Crystals that contain titanium and their calculated mean nearest-neighbour distance, formation energy and density of states near the Fermi level

The table below gives mean nearest-neighbour distance, formation energy and density of states near the Fermi level for 15 crystals that contain titanium. All values were obtained from PBEsol calculations carried out in VASP 6.6.1.

```
crystal     structure  mean nearest-neighbour distance (Å)  formation energy (eV/atom)  DOS within 0.2 eV of the Fermi level (states/eV per atom)
Ti2Mo3           C2/m                               2.6664                      -0.088                                                       1.02
Ti3InGe         Pm-3m                               2.5246                       0.132                                                       1.00
Ti4MoAs4C        P3m1                               2.4666                      -0.581                                                       0.94
TiTaVSi3         Imm2                               2.4636                      -0.206                                                       0.71
TiAl4W           Amm2                               2.6706                      -0.211                                                       0.60
TiNbSiC           R3m                               2.2697                      -0.657                                                       0.58
TiTaW2Mo4      P4/mmm                               2.7250                      -0.143                                                       0.57
TiCrO3            R3c                               1.9630                      -2.510                                                       0.53
Ti3Al3C4         P3m1                               2.0528                      -0.242                                                       0.52
ZrTi2Ta2N5        R3m                               2.1565                      -1.594                                                       0.41
TiWSi2Ge2        P4mm                               2.6585                      -0.331                                                       0.34
TiWSi4           F222                               2.5032                      -0.536                                                       0.33
Ti4WC5           R-3m                               2.1453                      -0.763                                                       0.25
KLaTiBiO6       F-43m                               2.1476                      -2.308                                                       0.20
HfTiSe4          Cmmm                               2.5379                      -1.071                                                       0.15
```

The values of the density of states near the Fermi level span a range between HfTiSe4, at 0.15 states/eV per atom, and Ti2Mo3, at 1.02 states/eV per atom. Crystals with a higher density of states near the Fermi level tend to have a higher formation energy as well, although the trend is not strict. Compared with TiTaW2Mo4, Ti4MoAs4C has a higher density of states near the Fermi level (0.94 states/eV per atom versus 0.57 states/eV per atom) but a formation energy that is lower (-0.581 eV/atom versus -0.143 eV/atom), contrary to the general tendency. For TiCrO3 and Ti3Al3C4, the density of states near the Fermi level is nearly the same, 0.53 states/eV per atom and 0.52 states/eV per atom, whereas the formation energy differs clearly, -2.510 eV/atom compared with -0.242 eV/atom. A mean density of states near the Fermi level of 0.84 states/eV per atom is found for the 3 crystals that contain molybdenum, compared with 0.47 states/eV per atom for the rest.